Crystals of space group Pm that contain nitrogen: band gaps

Below you'll find band gaps for 18 crystals of space group Pm that contain nitrogen. These are calculated values (PBEsol, run in Quantum ESPRESSO 7.5). Before these calculations, the structures had been relaxed with PBE, which is another method. The values for mean atomic mass follow from the formula alone and weren't calculated.

| crystal | band gap (eV) | mean atomic mass (u) |
|---|---|---|
| Hf3Ge3N8 | 1.184 | 61.8 |
| Zr3TiNb2N6 | 0.000 | 49.3 |
| In4SbAs2N | 0.000 | 93.1 |
| Y4Sc2GaInN8 | 0.690 | 46.4 |
| Si2GeN4 | 3.466 | 26.4 |
| Al2InBN4 | 2.126 | 29.5 |
| Y3AlGa3InN8 | 1.004 | 45.6 |
| Hf3GeSn2N8 | 1.018 | 68.4 |
| SiGe5N8 | 2.099 | 35.9 |
| AlIn2AsN4 | 0.265 | 48.4 |
| Ga4SbAs2N | 0.000 | 70.6 |
| ScAlGaInN4 | 1.835 | 39.1 |
| SiGe3SnPbN8 | 0.577 | 48.9 |
| GaIn2BN4 | 0.424 | 45.8 |
| ZrHfTi2N2 | 0.000 | 65.6 |
| Al3Ga3In2N8 | 0.954 | 39.5 |
| Si3Ge3N8 | 3.039 | 29.6 |
| In8As3N5 | 0.000 | 75.8 |

Broadly, the crystals with a larger band gap are the ones with a lower mean atomic mass, though there are exceptions. A case that breaks the pattern is Hf3Ge3N8. Its band gap is larger than that of GaIn2BN4 (1.184 eV vs. 0.424 eV), and still its mean atomic mass is higher, 61.8 u against 45.8 u for GaIn2BN4. The 4 crystals that contain silicon have a mean band gap of 2.295 eV. The rest come to 0.679 eV.